For 7 crystals of space group R3m that contain sulfur we calculated the Poisson's ratio, Young's modulus and elastic constant C13 with LDA, using CP2K 2026.2, and the results are collected in the table below. Unlike the other columns, the mean atomic mass comes straight from the chemical formula and was not calculated.

| crystal | Poisson's ratio | Young's modulus (GPa) | mean atomic mass (u) | C13 (GPa) |
|---|---|---|---|---|
| Hg5Se2S3 | 0.385 | 42.2 | 126 | 45 |
| GeBi2Te2S2 | 0.238 | 72.2 | 116 | 30 |
| MoSeS | 0.223 | 102.7 | 69 | 20 |
| Mo2TeSe2S | 0.220 | 90.5 | 85 | 18 |
| GaInS2 | 0.259 | 52.3 | 62 | 15 |
| GaInSeS | 0.250 | 50.2 | 74 | 15 |
| Al4TeSe2S | 0.244 | 47.7 | 53 | 11 |

Of all the crystals listed, Hg5Se2S3 has the highest Poisson's ratio (0.385) and Mo2TeSe2S the lowest (0.220). There is a general tendency for the Young's modulus to be lower where the Poisson's ratio is higher. GaInS2 and Al4TeSe2S go against this tendency: with a Poisson's ratio of 0.259, GaInS2 exceeds Al4TeSe2S (0.244) in this respect, yet its Young's modulus, 52.3 GPa, is higher than that of Al4TeSe2S, 47.7 GPa.